For 11 crystals of the Cu3Au type, the table gives the transverse speed of sound, linear thermal expansion coefficient at 300 K and lattice parameter a as we calculate them with PET-OMAD-S, using UPET.

\begin{tabular}{lrrr}
\hline
crystal & transverse speed of sound (km/s) & linear thermal expansion at 300 K (×10⁻⁶/K) & a (Å) \\
\hline
YPb3 & 0.907 & 21 & 4.8086 \\
CaTl3 & 1.250 & 30 & 4.7613 \\
AgAu3 & 1.284 & 16 & 4.0693 \\
Ag3Sn & 1.508 & 18 & 4.1730 \\
PdPt3 & 1.685 & 9 & 3.9004 \\
Ag3Pd & 1.923 & 17 & 4.0025 \\
Pd3Sn & 2.340 & 13 & 3.9721 \\
LiCu3 & 2.403 & 18 & 3.5738 \\
AlCu3 & 2.604 & 22 & 3.6298 \\
CuRh3 & 2.949 & 10 & 3.7393 \\
PdRh3 & 3.237 & 9 & 3.8014 \\
\hline
\end{tabular}

We see lattice parameter a and transverse speed of sound move in opposite directions in most rows: a crystal with a larger lattice parameter a usually has a lower transverse speed of sound. PdRh3 and LiCu3 go against this tendency. The lattice parameter a of PdRh3 is larger (3.8014 Å against 3.5738 Å), yet its transverse speed of sound is higher (3.237 km/s against 2.403 km/s). The transverse speed of sound is highest for PdRh3, at 3.237 km/s, and lowest for YPb3, at 0.907 km/s. We split the table into the 3 crystals that contain copper and the others. The mean transverse speed of sound is 2.652 km/s for the first group and 1.767 km/s for the second.